Films with (001) faces that contain oxygen: band gap, electron affinity and ionisation energy

The table below gives band gap, electron affinity and ionisation energy for 11 films with (001) faces that contain oxygen, calculated with PBE using CP2K 2026.2. Before these calculations, all structures had been relaxed with r2SCAN.

| crystal | crystal structure | film | band gap (eV) | electron affinity (eV) | ionisation energy (eV) |
|---|---|---|---|---|---|
| Al2Si2O7(001) | C2/c | 13.2 Å | 4.7 | 1.835 | 6.535 |
| SrHfO3(001) | Pnma | 11.5 Å | 3.7 | 1.976 | 5.690 |
| HfO2(001) | Pnma | 13.0 Å | 3.7 | 4.163 | 7.877 |
| MgTiO3(001) | C2/m | 12.7 Å | 2.9 | 3.745 | 6.637 |
| MgTi2O5(001) | Cmcm | 15.0 Å | 2.2 | 3.953 | 6.144 |
| GeO2(001) | P4_12_12 | 18.0 Å | 2.2 | 5.857 | 8.028 |
| Mg4Zn3O7(001) | C2/m | 13.4 Å | 1.8 | 3.752 | 5.534 |
| Ag2CO3(001) | P2_1/m | 4.9 Å | 1.5 | 4.319 | 5.790 |
| Ag4WO4(001) | I4/mmm | 9.7 Å | 1.5 | 3.830 | 5.297 |
| GeSnO4(001) | I4_1/a | 8.0 Å | 1.3 | 6.407 | 7.746 |
| SnO2(001) | Pbcn | 7.9 Å | 0.6 | 6.467 | 7.069 |

Al2Si2O7(001) has the largest band gap in the table, at 4.7 eV. The smallest band gap belongs to SnO2(001), at 0.6 eV. As a rule, the band gap is smaller where the electron affinity is larger. This is a tendency, not a strict law. Compare HfO2(001) with Mg4Zn3O7(001). Although HfO2(001) has the larger electron affinity (4.163 eV, against 3.752 eV), its band gap of 3.7 eV is larger than the 1.8 eV of Mg4Zn3O7(001).